The table lists the minimum direct gaps of 20 crystals that contain selenium, calculated with PBE in CP2K 2026.2. The structures used here come from an earlier relaxation with rev-vdW-DF2. The mean atomic mass is not a result of the calculations. It follows directly from the chemical formula.

| crystal | minimum direct gap (eV) | mean atomic mass (u) |
|---|---|---|
| WTeSe (P-3m1) | 1.32 | 130 |
| SnPbSe2 (Pmn2_1) | 0.65 | 121 |
| GeSnTeSe (Pm) | 0.59 | 99 |
| Ge3SnSe4 (Pm) | 0.82 | 82 |
| Ge2BiSbSe5 (P3m1) | 0.17 | 97 |
| WMo3Te4Se4 (Pm) | 0.91 | 108 |
| Mo2Te3Se (Imm2) | 0.90 | 109 |
| WMoSe4 (P-3m1) | 1.27 | 99 |
| WSe2 (P6_3/mmc) | 1.54 | 114 |
| Hf2Se3S (Cm) | 0.61 | 104 |
| HfPtSe2S2 (P-3m1) | 0.97 | 99 |
| WTeSe (P6_3mc) | 1.31 | 130 |
| Zr4Se5S3 (P3m1) | 0.93 | 71 |
| WMo3Se4S4 (Pm) | 1.05 | 76 |
| Mo2SeS3 (P3m1) | 1.26 | 61 |
| ZnGeSeS (P-6m2) | 0.57 | 62 |
| Ge2SeS (Pmc2_1) | 1.11 | 64 |
| WMo2Se2S4 (P3m1) | 0.91 | 74 |
| W4Te5Se3 (Pm) | 0.93 | 134 |
| GeSnSe2 (Pmn2_1) | 0.81 | 87 |

Sorting the crystals by mean atomic mass leaves the minimum direct gap without any clear order, so the two appear unrelated in this set. No crystal in the table has a minimum direct gap above that of WSe2, which is 1.54 eV, and none has one below that of Ge2BiSbSe5, which is 0.17 eV. The mean atomic mass of Mo2SeS3 (61 u) is close to that of ZnGeSeS (62 u). Their minimum direct gap, however, differs clearly, at 1.26 eV against 0.57 eV.